## Calculated change in volume per atom, substitution energy and density of states near the Fermi level across point defects in crystals that contain silicon

Calculations with PBEsol in the unnamed plane-wave code supply the change in volume per atom, substitution energy and density of states near the Fermi level of the 16 point defects in crystals that contain silicon gathered in the following table.

```json
[
  {"crystal": "V3Si", "crystal structure": "Pm-3n", "defect": "Mn-doped, cell of 32 atoms", "change in volume (%)": -0.9, "substitution energy (eV)": -0.456, "DOS within 0.4 eV of the Fermi level (states/eV per atom)": 1.18},
  {"crystal": "CoNi3Si8", "crystal structure": "Cmmm", "defect": "Fe-doped, cell of 24 atoms", "change in volume (%)": -0.6, "substitution energy (eV)": -0.421, "DOS within 0.4 eV of the Fermi level (states/eV per atom)": 0.20},
  {"crystal": "LaSi2", "crystal structure": "I4_1/amd", "defect": "Ga-doped, cell of 30 atoms", "change in volume (%)": 0.3, "substitution energy (eV)": -0.130, "DOS within 0.4 eV of the Fermi level (states/eV per atom)": 0.49},
  {"crystal": "TaWSi4", "crystal structure": "Cmmm", "defect": "V-doped, cell of 36 atoms", "change in volume (%)": -1.0, "substitution energy (eV)": -0.047, "DOS within 0.4 eV of the Fermi level (states/eV per atom)": 0.26},
  {"crystal": "CuRh2Si", "crystal structure": "Heusler", "defect": "Pd-doped, cell of 32 atoms", "change in volume (%)": 0.3, "substitution energy (eV)": 0.105, "DOS within 0.4 eV of the Fermi level (states/eV per atom)": 0.40},
  {"crystal": "Pt2Si3", "crystal structure": "P6_3/mmc", "defect": "Ni-doped, cell of 40 atoms", "change in volume (%)": -1.2, "substitution energy (eV)": 0.332, "DOS within 0.4 eV of the Fermi level (states/eV per atom)": 0.29},
  {"crystal": "ThTc2Si2", "crystal structure": "I4/mmm", "defect": "Y-doped, +1.6% biaxial strain in the (001) plane, cell of 25 atoms", "change in volume (%)": -0.3, "substitution energy (eV)": 0.372, "DOS within 0.4 eV of the Fermi level (states/eV per atom)": 0.86},
  {"crystal": "Si2GeSn", "crystal structure": "P-6m2", "defect": "Sb-doped, cell of 32 atoms", "change in volume (%)": 0.2, "substitution energy (eV)": 0.428, "DOS within 0.4 eV of the Fermi level (states/eV per atom)": 0.17},
  {"crystal": "Ti3Co3SiGe2", "crystal structure": "P-6", "defect": "Sb-doped, cell of 27 atoms", "change in volume (%)": 2.0, "substitution energy (eV)": 0.918, "DOS within 0.4 eV of the Fermi level (states/eV per atom)": 0.77},
  {"crystal": "LaRhSi", "crystal structure": "P2_13", "defect": "Ga-doped, cell of 24 atoms", "change in volume (%)": 0.9, "substitution energy (eV)": 0.951, "DOS within 0.4 eV of the Fermi level (states/eV per atom)": 0.55},
  {"crystal": "TiSi2", "crystal structure": "Fddd", "defect": "Mn-doped, cell of 36 atoms", "change in volume (%)": -1.7, "substitution energy (eV)": 1.022, "DOS within 0.4 eV of the Fermi level (states/eV per atom)": 0.35},
  {"crystal": "TiFe4Si3", "crystal structure": "P4/mmm", "defect": "Ge-doped, cell of 32 atoms", "change in volume (%)": 0.8, "substitution energy (eV)": 1.222, "DOS within 0.4 eV of the Fermi level (states/eV per atom)": 0.42},
  {"crystal": "Ni2PtIrSi4", "crystal structure": "Pm", "defect": "Ag-doped, cell of 32 atoms", "change in volume (%)": 1.9, "substitution energy (eV)": 1.902, "DOS within 0.4 eV of the Fermi level (states/eV per atom)": 0.28},
  {"crystal": "WSiGe", "crystal structure": "Amm2", "defect": "Bi-doped, cell of 24 atoms", "change in volume (%)": 3.4, "substitution energy (eV)": 2.843, "DOS within 0.4 eV of the Fermi level (states/eV per atom)": 0.24},
  {"crystal": "MnCo2Si", "crystal structure": "Heusler", "defect": "Hg-doped, cell of 32 atoms", "change in volume (%)": 2.1, "substitution energy (eV)": 3.002, "DOS within 0.4 eV of the Fermi level (states/eV per atom)": 0.42},
  {"crystal": "WSi2", "crystal structure": "I4/mmm", "defect": "Mg-doped, cell of 48 atoms", "change in volume (%)": 0.8, "substitution energy (eV)": 3.070, "DOS within 0.4 eV of the Fermi level (states/eV per atom)": 0.21}
]
```

Judging from this table, the density of states near the Fermi level says little about the substitution energy. On average, the density of states near the Fermi level is 0.24 states/eV per atom for the 3 crystals that contain tungsten, against 0.49 states/eV per atom for the rest.

All defects considered here are neutral, with energies given for atoms exchanged with the pure elements.